Table of maximum zone-centre phonon frequency without LO shift and longitudinal speed of sound for crystals of two elements

These are my PBE results from GPAW 26.7.0 for 11 crystals of two elements, listing the maximum zone-centre phonon frequency without LO shift and longitudinal speed of sound of each.

```
crystal	max. phonon at Γ, no LO shift (cm⁻¹)	longitudinal speed of sound (km/s)
SiC (P3m1)	889.8	12.07
Ge5C3 (P-43m)	590.7	6.67
NbN (I4_1md)	573.5	8.73
Ge3C (P-4m2)	536.8	5.63
Al2Au (antifluorite)	252.3	4.57
ZnNi (P4/mmm)	250.0	5.23
ScGa3 (Cu3Au type)	238.7	4.51
GaSb (zinc blende)	211.4	3.97
FeSe (NiAs type)	201.4	4.26
HfCo (CsCl type)	172.5	4.43
ZrHf3 (P-6m2)	128.9	3.91
```

I see a tendency for a higher longitudinal speed of sound to come with a higher maximum zone-centre phonon frequency without LO shift, with a few entries that don't follow it. I'd point to HfCo and GaSb as one exception. The longitudinal speed of sound is 4.43 km/s for HfCo and 3.97 km/s for GaSb, while the maximum zone-centre phonon frequency without LO shift is 172.5 cm⁻¹ for HfCo and 211.4 cm⁻¹ for GaSb, so the maximum zone-centre phonon frequency without LO shift of HfCo is lower despite its higher longitudinal speed of sound. Of all the entries, SiC comes out with the highest longitudinal speed of sound (12.07 km/s), while the lowest longitudinal speed of sound belongs to ZrHf3 (3.91 km/s).